**Density and longitudinal speed of sound in a set of crystals that contain scandium**

The following table covers 17 crystals that contain scandium. Their density and longitudinal speed of sound are not measured values but results of SevenNet-0+D3(BJ) calculations that I carried out with SevenNet.

| crystal | density (g/cm³) | longitudinal speed of sound (km/s) |
|---|---|---|
| ScNbAs2 (P-6m2) | 6.4 | 4.94 |
| YScTa2O8 (P2) | 7.0 | 5.38 |
| YScTaNbO8 (P2) | 6.0 | 5.53 |
| ScGa2BiO6 (R3) | 7.1 | 5.65 |
| ScTaO4 (P2_1) | 7.3 | 6.37 |
| Y6ScInN8 (R-3m) | 6.0 | 6.69 |
| ScInSiGeO7 (P1) | 4.5 | 6.77 |
| ScAlIn2O6 (C2/m) | 5.9 | 6.89 |
| YScInN3 (Cmmm) | 6.2 | 7.01 |
| Sc2InN3 (Immm) | 5.9 | 7.43 |
| Sc3InO6 (Pc) | 4.9 | 7.43 |
| Sc3AlIn2N6 (C2/m) | 5.9 | 7.48 |
| Sc2AsPO8 (I-4m2) | 4.0 | 7.81 |
| ScTaSi2O8 (I-4m2) | 5.4 | 8.06 |
| YSc4GaN6 (Cm) | 5.1 | 8.31 |
| ScAlO3 (R3c) | 4.0 | 8.92 |
| Sc5AlN6 (C2/m) | 4.3 | 9.31 |

Where one crystal has a higher density than another, its longitudinal speed of sound is in most cases lower. Compared with ScInSiGeO7, Sc3AlIn2N6 has a higher density, 5.9 g/cm³ against 4.5 g/cm³. Its longitudinal speed of sound, however, is higher: 7.48 km/s for Sc3AlIn2N6 and 6.77 km/s for ScInSiGeO7.

Although the density is almost equal for YScTaNbO8 (6.0 g/cm³) and Sc2InN3 (5.9 g/cm³), the longitudinal speed of sound is 5.53 km/s for YScTaNbO8 and 7.43 km/s for Sc2InN3. Taking the 4 crystals that contain tantalum as a group, I obtain a mean density of 6.4 g/cm³, against 5.4 g/cm³ for all other entries. Such calculations cannot establish that all of these crystals can be made. Some of them have only been described on paper.